### Computed effective hole mass and band gap for selected crystals of space group P2_1/c

In the table, 15 crystals of space group P2_1/c appear with their effective hole mass and band gap. Each value was calculated with r2SCAN+D3(BJ) in VASP 6.6.1.

| crystal | hole mass (mₑ) | band gap (eV) |
|---|---|---|
| ZnSnN2 | 0.22 | 0.50 |
| AsS | 1.17 | 1.79 |
| GeSeS | 0.55 | 1.86 |
| P2Se3 | 1.11 | 1.95 |
| C5Br4 | 1.79 | 2.08 |
| Hg2MoO4 | 0.88 | 2.11 |
| As2S3 | 1.14 | 2.14 |
| ZnSi2H6 | 1.39 | 2.79 |
| ZnGe2H6 | 1.09 | 2.84 |
| SnH20Se2C8Cl4 | 2.98 | 3.06 |
| BiBr3 | 2.75 | 3.08 |
| H2C4SN | 2.51 | 3.09 |
| SiS2 | 1.50 | 3.42 |
| SiBr4 | 2.52 | 4.66 |
| H3CCl | 2.70 | 5.85 |

Reading down the column, we found the largest band gap for H3CCl (5.85 eV) and the smallest band gap for ZnSnN2 (0.50 eV). When the crystals were compared by effective hole mass and by band gap, a larger effective hole mass was mostly matched by a larger band gap.

For AsS compared with Hg2MoO4, the tendency was reversed. The effective hole mass was 1.17 mₑ against 0.88 mₑ, while the band gap was 1.79 eV against 2.11 eV, so AsS had the larger effective hole mass and still the smaller band gap. Another departure appeared when C5Br4 was compared with ZnGe2H6. Although C5Br4 had a larger effective hole mass (1.79 mₑ versus 1.09 mₑ), the band gap we obtained for it, 2.08 eV, was smaller than that of ZnGe2H6, which was 2.84 eV. Averaged over the 5 crystals that contain hydrogen, the band gap was 3.53 eV. The remaining crystals averaged 2.36 eV. The crystals BiBr3 and H3CCl had nearly the same effective hole mass, 2.75 mₑ and 2.70 mₑ, but clearly different band gaps, 3.08 eV and 5.85 eV.